# Computed volume per atom, band gap and effective hole mass for crystals that contain lead

Calculations with PBE, run in VASP, provide the volume per atom, band gap and effective hole mass of the 7 crystals that contain lead below.

| crystal | volume per atom (Å³) | band gap (eV) | hole mass (mₑ) |
|---|---|---|---|
| K2SnPbI6 (P4/mmm) | 50.57 | 0.82 | 0.09 |
| Pb6S5O (C2/m) | 25.37 | 0.34 | 0.15 |
| CsRbPb2Br6 (P4/mmm) | 43.16 | 1.78 | 0.18 |
| Mg3PbTe2Se2 (R3m) | 25.88 | 0.64 | 0.36 |
| Pb8Te3Se3S2 (Pm) | 38.49 | 0.75 | 0.54 |
| Pb5Te4S (R3m) | 44.24 | 0.57 | 0.77 |
| Zr2HfSnPb4O12 (I4mm) | 14.65 | 2.29 | 0.78 |

Of all entries, Zr2HfSnPb4O12 has the largest band gap (2.29 eV) and Pb6S5O the smallest band gap (0.34 eV). No clear pattern connects the effective hole masses in this table with the band gaps. A similar effective hole mass does not mean a similar band gap: Pb5Te4S has 0.77 mₑ and 0.57 eV, Zr2HfSnPb4O12 has 0.78 mₑ and 2.29 eV.